Table of lattice parameter a and density for crystals of space group P-42m

Listed below are 7 crystals of space group P-42m together with their lattice parameter a and density, as obtained from calculations with PET-MAD-S 1.6 in UPET 0.3.1. The mean atomic mass is obtained from the formula of each compound and is therefore not an outcome of the calculations.

| crystal | a (Å) | mean atomic mass (u) | density (g/cm³) |
|---|---|---|---|
| Al5Ga2AsN8 | 4.457 | 29 | 4.312 |
| ScGa6InN8 | 4.609 | 43 | 5.853 |
| YGa6InN8 | 4.657 | 46 | 6.035 |
| Si14GeC | 5.313 | 30 | 2.642 |
| TiSi2Ge4Sn | 5.603 | 64 | 4.409 |
| In5CuSe8 | 5.824 | 91 | 5.350 |
| GeSnPb6 | 6.724 | 179 | 7.799 |

Of all crystals listed, GeSnPb6 shows the largest lattice parameter a (6.724 Å). At the other end of the range stands Al5Ga2AsN8, with 4.457 Å. In general, the mean atomic mass is higher where the lattice parameter a is larger. The trend does not hold for all pairs. The lattice parameter a of Si14GeC is larger than that of ScGa6InN8 (5.313 Å against 4.609 Å), but its mean atomic mass is lower (30 u against 43 u). Separating out the 3 crystals that contain gallium gives a mean lattice parameter a of 4.574 Å for this subset and 5.866 Å for the others.